### Calculated values: band gap and lattice parameter a of crystals of space group P4mm that contain selenium

The table lists band gap and lattice parameter a for 9 crystals of space group P4mm that contain selenium. All values were calculated with r2SCAN in GPAW.

```
crystal     band gap (eV)   a (Å)
Cu2Ag2TeSe           0.00  4.2645
SrHfSb2Se2           0.00  4.1231
GaAgTeSe             0.00  3.4434
Cu3Se2               0.00  3.8380
GaTlTeSe             0.00  3.4842
LiBiSe2              0.39  4.1203
Na2Cu2TeSe           0.72  4.2204
K2Cu2TeSe            0.94  4.4457
K2Ag2TeSe            1.07  4.6516
```

The lattice parameter a ranges from 3.4434 Å for GaAgTeSe to 4.6516 Å for K2Ag2TeSe. The band gap and the lattice parameter a tend to go together. A larger band gap usually comes with a larger lattice parameter a. One exception is LiBiSe2 against Cu2Ag2TeSe. LiBiSe2 has the larger band gap (0.39 eV against 0.00 eV), but its lattice parameter a is smaller: 4.1203 Å against 4.2645 Å.